Tabulated minimum direct gaps of crystals of space group C222

The table below lists the minimum direct gaps of 18 crystals of space group C222, calculated with r2SCAN in GPAW. The mean atomic mass follows from the chemical formula, so it does not depend on the calculations. Calculations of this kind do not show whether all of these crystals can be made, and some of them exist only on paper.

| crystal | minimum direct gap (eV) | mean atomic mass (u) |
|---|---|---|
| Zr3HfSe8 | 0.27 | 90.33 |
| Cd3Te2Se | 0.65 | 111.90 |
| ZnCd3PbTe4Se | 1.07 | 119.92 |
| ZnBeCd3Te4Se | 1.40 | 100.10 |
| MgZnCd3Te4Se | 1.44 | 101.63 |
| Al4GaInAs6 | 1.74 | 61.83 |
| Mg2ZnCd3Te6 | 1.81 | 101.40 |
| Mg3Te2Se | 1.87 | 67.85 |
| Al5InP6 | 1.98 | 36.30 |
| ZrHfTi2O8 | 2.65 | 41.12 |
| ZrTi3O8 | 2.68 | 30.23 |
| Hf3TiO8 | 3.50 | 59.28 |
| Zr2HfSiO8 | 3.93 | 43.08 |
| TiSi2O6 | 4.75 | 22.23 |
| GeC2O6 | 5.06 | 21.41 |
| ZnBe2Cl6 | 5.50 | 32.90 |
| HfSi2O6 | 5.80 | 36.74 |
| ZnBe2H6 | 6.05 | 9.94 |

Of all entries, ZnBe2H6 shows the largest minimum direct gap and Zr3HfSe8 the smallest, with values of 6.05 eV and 0.27 eV. The table shows a tendency for the mean atomic mass to be lower in crystals whose minimum direct gap is larger. MgZnCd3Te4Se and Zr3HfSe8 run against this tendency. MgZnCd3Te4Se has the larger minimum direct gap of the two (1.44 eV and 0.27 eV), while its mean atomic mass is higher (101.63 u and 90.33 u).